The values of minimum optical phonon frequency, volume per atom and maximum zone-centre phonon frequency without LO shift in this table are calculated, not measured. They come from PET-MAD-S 1.6 runs in UPET 0.3.1 for 9 crystals of 5 elements.

<table>
<tr><th>crystal</th><th>structure</th><th>min. optical phonon at Γ (cm⁻¹)</th><th>volume per atom (Å³)</th><th>max. phonon at Γ, no LO shift (cm⁻¹)</th></tr>
<tr><td>CsRbSnI5Br</td><td>Imm2</td><td>-28.41</td><td>42.89</td><td>185</td></tr>
<tr><td>RbPbIBrCl</td><td>Pmmm</td><td>-48.43</td><td>42.39</td><td>139</td></tr>
<tr><td>CsRbTlSbCl6</td><td>F-43m</td><td>-57.97</td><td>35.64</td><td>262</td></tr>
<tr><td>AlIn4SbAs5P</td><td>Cm</td><td>35.19</td><td>27.82</td><td>433</td></tr>
<tr><td>Zn2Hg2TeSe2S</td><td>P3m1</td><td>22.48</td><td>26.49</td><td>297</td></tr>
<tr><td>YInMoSnS8</td><td>I-4m2</td><td>-70.84</td><td>25.31</td><td>504</td></tr>
<tr><td>YAl2InAs4N8</td><td>Cm</td><td>-504.75</td><td>13.56</td><td>815</td></tr>
<tr><td>Hf2Ti3SiCN3</td><td>Imm2</td><td>42.36</td><td>12.85</td><td>642</td></tr>
<tr><td>Lu4AlGaIn4N10</td><td>Pm</td><td>60.34</td><td>12.02</td><td>622</td></tr>
</table>

The volume per atom is largest for CsRbSnI5Br, with 42.89 Å³. It is smallest for Lu4AlGaIn4N10, with 12.02 Å³. In this table, the volume per atom tends to be smaller where the maximum zone-centre phonon frequency without LO shift is higher. YAl2InAs4N8 and Lu4AlGaIn4N10 do not fit the tendency. The maximum zone-centre phonon frequency without LO shift is 815 cm⁻¹ for YAl2InAs4N8 and 622 cm⁻¹ for Lu4AlGaIn4N10. The volume per atom is 13.56 Å³ for YAl2InAs4N8 and 12.02 Å³ for Lu4AlGaIn4N10, so the volume per atom of YAl2InAs4N8 is larger. Averaged over the 3 crystals that contain rubidium, the volume per atom is 40.31 Å³. Averaged over all others, it is 19.68 Å³.

Imaginary phonon frequencies are given here as negative numbers. A frequency of this kind means that the structure is unstable in this form. Whether each of these crystals can be made is not shown by the calculations. Some are known only in theory.